**Table of effective hole mass and mean nearest-neighbour distance for crystals that contain sulfur**

VASP 6.6.1 calculations with PBEsol supplied the effective hole mass and mean nearest-neighbour distance of the 9 crystals that contain sulfur tabulated below.

\begin{tabular}{lrrr}
\hline
crystal & structure & hole mass (mₑ) & mean nearest-neighbour distance (Å) \\
\hline
Cd6Te4SeS & Cm & 0.159 & 2.677 \\
Cd5SeS4 & R3m & 0.303 & 2.536 \\
ZnCd2S3 & P3m1 & 0.315 & 2.421 \\
BaSr2Sc2S6 & I4mm & 0.579 & 2.586 \\
AlCuS2 & I-42d & 0.636 & 2.269 \\
ZrSnS4 & P-4m2 & 0.651 & 2.511 \\
Cu3SbS3 & R3c & 0.718 & 2.265 \\
MgAl2S4 & spinel & 0.802 & 2.412 \\
NaLiTaNbS6 & R3 & 1.020 & 2.383 \\
\hline
\end{tabular}

A larger mean nearest-neighbour distance goes, on the whole, with a smaller effective hole mass. Against the trend, MgAl2S4 combines a larger mean nearest-neighbour distance than AlCuS2 (2.412 Å versus 2.269 Å) with a larger effective hole mass (0.802 mₑ versus 0.636 mₑ). Of the crystals listed, Cd6Te4SeS has the largest mean nearest-neighbour distance, 2.677 Å, and Cu3SbS3 the smallest, 2.265 Å.